**Calculated maximum atomic spin moment and density of states near the Fermi level of crystals that contain fluorine**

What follows is a table of 7 crystals that contain fluorine together with their maximum atomic spin moment and density of states near the Fermi level. The values are not measured but calculated, using LDA as implemented in CP2K. The geometries on which these values rest were obtained earlier by relaxation with PBEsol. The column of mean atomic masses is derived from the formulae and does not depend on the calculations.

<table>
<tr><th>crystal</th><th>structure</th><th>mean atomic mass (u)</th><th>max. spin moment of an atom (μB)</th><th>DOS within 0.2 eV of the Fermi level (states/eV per atom)</th></tr>
<tr><td>CuF2</td><td>rutile</td><td>33.8</td><td>0.000</td><td>1.015</td></tr>
<tr><td>K3CoF6</td><td>Fm-3m</td><td>29.0</td><td>3.146</td><td>0.752</td></tr>
<tr><td>Cs2MnAgF6</td><td>Fm-3m</td><td>54.3</td><td>3.916</td><td>0.228</td></tr>
<tr><td>Rb2MnAgF6</td><td>Fm-3m</td><td>44.8</td><td>3.947</td><td>0.200</td></tr>
<tr><td>K2MnAgF6</td><td>Fm-3m</td><td>35.5</td><td>3.970</td><td>0.186</td></tr>
<tr><td>Na2MnAgF6</td><td>Fm-3m</td><td>32.3</td><td>3.982</td><td>0.172</td></tr>
<tr><td>KCrF3</td><td>cubic perovskite</td><td>29.6</td><td>3.986</td><td>0.183</td></tr>
</table>

A tendency can be seen between the two properties, in that a larger maximum atomic spin moment usually comes with a lower density of states near the Fermi level. A departure from this tendency is seen for KCrF3 and Na2MnAgF6. Of the two, KCrF3 has the larger maximum atomic spin moment, 3.986 μB compared with 3.982 μB, whereas its density of states near the Fermi level, 0.183 states/eV per atom, is higher than the 0.172 states/eV per atom of Na2MnAgF6. Among the 4 crystals that contain manganese, the density of states near the Fermi level is 0.197 states/eV per atom on average, while the remaining crystals give a mean of 0.650 states/eV per atom.